# Formation energy and density across crystals of four elements

For 13 crystals of four elements, we calculated the formation energy and density with PBEsol in VASP, and the results are gathered in the table below. The mean atomic mass follows from the formula and does not depend on the calculations.

| crystal | formation energy (eV/atom) | density (g/cm³) | mean atomic mass (u) |
|---|---|---|---|
| Sc2ZnGeO6 (I4/m) | -2.3415 | 5.19 | 32.39 |
| GeSn2Pb4C (P-4m2) | 0.6803 | 7.71 | 143.86 |
| V3MnAl2B4 (Cm) | -0.6108 | 5.20 | 30.50 |
| HfSi2GeO8 (Pm) | -2.6569 | 6.45 | 36.27 |
| GaSbTe2S (Imm2) | -0.0790 | 6.23 | 95.75 |
| Co6Ni2SiGe3 (P3m1) | -0.2851 | 9.04 | 59.75 |
| Al2Ga2InSb5 (C2) | -0.1036 | 5.08 | 91.70 |
| HfV4CN4 (R3m) | -1.1748 | 8.20 | 45.03 |
| ZrCo5PtGe6 (Cmm2) | -0.4030 | 9.72 | 78.21 |
| Al2InSbAs2 (Imm2) | -0.2474 | 4.61 | 73.40 |
| Ag4TeSe3S2 (Cm) | -0.0411 | 7.18 | 86.01 |
| Cs2ScCuBr6 (P4/mmm) | -1.5615 | 4.66 | 85.37 |
| Sb4AsPS4 (Cm) | -0.1825 | 5.26 | 72.12 |

For the density, the two extremes are ZrCo5PtGe6, at 9.72 g/cm³, and Al2InSbAs2, at 4.61 g/cm³. If we compare the formation energy with the density, no consistent pattern appears for these crystals. The mean density is 4.96 g/cm³ among the 3 crystals that contain aluminium and 6.96 g/cm³ among the rest.